This table lists the mean nearest-neighbour distance and density of 12 crystals that contain gold. The values were calculated with PBE in Quantum ESPRESSO 7.5. The calculations did not produce the mean atomic mass. It was worked out from the formula.

| crystal | structure | mean nearest-neighbour distance (Å) | density (g/cm³) | mean atomic mass (u) |
|---|---|---|---|---|
| Li2NiAuO4 | I-4m2 | 2.03 | 7.025 | 41.7 |
| In3Au5O4 | C2/m | 2.15 | 9.655 | 116.1 |
| Sr2NbAuO6 | Fm-3m | 2.18 | 6.620 | 56.1 |
| Zn2Ga2Au | Ccc2 | 2.65 | 8.552 | 93.4 |
| In3Ni2Au | Cmmm | 2.69 | 9.438 | 109.8 |
| Zn2NiAu | P4/mmm | 2.70 | 11.357 | 96.6 |
| Cs2MnAuCl6 | P-3m1 | 2.76 | 4.005 | 73.0 |
| AuPt | CsCl type | 2.79 | 19.443 | 196.0 |
| ZnAu4 | R-3m | 2.81 | 16.320 | 170.7 |
| MgAu3 | Cmmm | 2.90 | 14.414 | 153.8 |
| Sr2AgAuBi2 | P-6m2 | 3.09 | 8.063 | 149.7 |
| CsKNa2Au4 | Pmmm | 3.19 | 7.247 | 125.7 |

The table spans values of the mean nearest-neighbour distance from 2.03 Å to 3.19 Å. The top value is found for CsKNa2Au4. The bottom value is found for Li2NiAuO4. When the mean nearest-neighbour distance is larger, the mean atomic mass is usually higher too. One exception can be seen when Cs2MnAuCl6 is compared with In3Au5O4. Cs2MnAuCl6 has the larger mean nearest-neighbour distance, 2.76 Å against 2.15 Å. But its mean atomic mass is lower, 73.0 u against 116.1 u. In mean nearest-neighbour distance, Cs2MnAuCl6 and AuPt are very close, at 2.76 Å and 2.79 Å. In mean atomic mass, they are far apart, at 73.0 u and 196.0 u. Densities from PBE are usually slightly too low. This is because its volumes are slightly larger than measured. Calculations of this kind do not show whether all of these crystals can be made. Some of them exist only on paper.